The table below gives the work function and density of states near the Fermi level of 8 films with (001) faces, all calculated with LDA in GPAW 26.7.0. All structures used here had first been relaxed with PBEsol.

```
crystal,crystal structure,film,work function (eV),DOS within 0.2 eV of the Fermi level (states/eV per atom)
Li9Al4(001),P-1,10.3 Å,3.0,0.3
Mg2Zn(001),–,"14 Å, Mg at the surface",3.6,0.4
TiB(001),Pnma,9.1 Å,3.9,0.7
FeCo3(001),C2/c,4.0 Å,3.9,1.1
ZrAg(001),P4/nmm,13.1 Å,4.2,1.0
Co2C(001),Pnnm,11.4 Å,5.0,1.2
Fe(001),fcc,3.4 Å,5.1,1.0
Ni(001),fcc,8.7 Å,5.3,1.7
```

There is a general tendency for the density of states near the Fermi level to be higher in crystals with a larger work function. Compared with FeCo3(001), ZrAg(001) has the larger work function (4.2 eV against 3.9 eV) and yet the lower density of states near the Fermi level (1.0 states/eV per atom against 1.1 states/eV per atom).